Elastic constant C33, elastic constant C44 and elastic constant C13 across crystals of four elements

For this table we took 12 crystals of four elements and ran PET-OMat-S calculations in UPET to get their elastic constant C33, elastic constant C44 and elastic constant C13.

| crystal | C33 (GPa) | C44 (GPa) | C13 (GPa) |
|---|---|---|---|
| AlIn6As2N5 (R3m) | 163.89 | 25.31 | 67.8 |
| Mg5TeSe2S2 (R3m) | 76.37 | 13.10 | 29.5 |
| Zn2HgSeS2 (P3m1) | 108.47 | 22.00 | 35.6 |
| Ca6AsPN2 (P4/mmm) | 143.27 | 48.71 | 21.3 |
| YFeNiSi2 (I-4m2) | 239.91 | 103.97 | 99.4 |
| V2CuAuSe4 (P-6m2) | 283.52 | 11.87 | 63.8 |
| Al4In2AsP5 (P3m1) | 145.82 | 33.65 | 35.7 |
| Al4InSb2As3 (R3m) | 109.61 | 27.25 | 28.1 |
| CrWPN (P3m1) | 475.25 | 178.50 | 171.9 |
| LiCrSeS (R3m) | 84.57 | 19.88 | 25.4 |
| Ca2Y2As2C (P-6m2) | 117.46 | 26.35 | 26.4 |
| Hf4NbCrN6 (P-3m1) | 351.58 | 171.15 | 192.4 |

Crystals whose elastic constant C13 was higher usually had an elastic constant C33 that was higher as well, with some exceptions. Mg5TeSe2S2 and Ca6AsPN2 were among the cases that broke the trend. With 29.5 GPa, Mg5TeSe2S2 had an elastic constant C13 that was higher than the 21.3 GPa of Ca6AsPN2, and still its elastic constant C33 of 76.37 GPa was lower than the 143.27 GPa of Ca6AsPN2. Zn2HgSeS2 and Ca2Y2As2C broke the pattern too: Zn2HgSeS2 had the higher elastic constant C13, 35.6 GPa against 26.4 GPa, yet its elastic constant C33 was lower, 108.47 GPa against 117.46 GPa. We grouped together the 3 crystals that contain chromium. Their elastic constant C13 averaged 129.9 GPa, while the other crystals averaged 45.3 GPa. Looking down the elastic constant C13 column, Hf4NbCrN6 came out on top with 192.4 GPa, while Ca6AsPN2 was at the other end with 21.3 GPa.